Calculated values of band gaps are given for 9 crystals of two elements. The calculations used r2SCAN+D4 in the unnamed code. The mean atomic mass is fixed by the formula and does not depend on the calculations.

```
crystal  structure  mean atomic mass (u)  band gap (eV)
BeO       wurtzite                  12.5            8.6
CsCl     CsCl type                  84.2            5.9
CaBr2         Pnnm                  66.6            5.1
Si3N4       P6_3/m                  20.0            5.0
LiI      rock salt                  66.9            5.0
AlH3         Fd-3m                   7.5            3.9
MnBr2         R-3m                  71.6            2.5
ZrCl2          R3m                  54.0            1.1
WCl4          C2/m                  65.1            0.4
```

Values of band gap range from 0.4 eV for WCl4 to 8.6 eV for BeO. Sorting by mean atomic mass does not bring the band gap into any clear order.